For 9 point defects in crystals that contain sodium, the gap between filled and empty levels and defect formation energy shown below come from calculations with PBE, run in Quantum ESPRESSO 7.5.

```
crystal         crystal structure                                                                         defect  gap between filled and empty levels (eV)  defect formation energy (eV)
NaLiTa2O4                   P-3m1  Na-on-Li antisite, −0.8% biaxial strain in the (0001) plane, cell of 32 atoms                                     1.730                           1.1
NaLiAg2O2                    C2/c                                            Ag-on-Na antisite, cell of 24 atoms                                     0.971                           1.7
NaCl                    rock salt                                              Cu interstitial, cell of 33 atoms                                     0.000                           4.0
KNaLi2Se2                    P4mm                                             Na-on-K antisite, cell of 24 atoms                                     2.090                           0.2
NaBr                    rock salt                                                   Na vacancy, cell of 31 atoms                                     0.000                           4.3
Ba3Na2SrLi2H12              P-4m2                                                   Li vacancy, cell of 39 atoms                                     0.000                           3.6
Na2Ag2BrCl3                  Pmm2   Cl-on-Br antisite, +2.4% biaxial strain in the (001) plane, cell of 32 atoms                                     2.157                          −0.3
K2NaCl3                     P-3m1         Na vacancy, −1.2% biaxial strain in the (0001) plane, cell of 23 atoms                                     0.000                           4.9
NaLiTa2O6                      R3                                            Na-on-Li antisite, cell of 40 atoms                                     3.270                           0.4
```

The 3 crystals that contain oxygen have a mean gap between filled and empty levels of 1.990 eV, the others one of 0.708 eV. Where the gap between filled and empty levels is larger, the defect formation energy is mostly lower. Not every pair fits. With a gap between filled and empty levels of 3.270 eV, the Na-on-Li antisite in NaLiTa2O6 is ahead of the Na-on-K antisite in KNaLi2Se2 at 2.090 eV, but its defect formation energy of 0.4 eV is higher than the 0.2 eV of the Na-on-K antisite in KNaLi2Se2. In these figures, the defects carry no charge, and atoms are exchanged with the pure elements.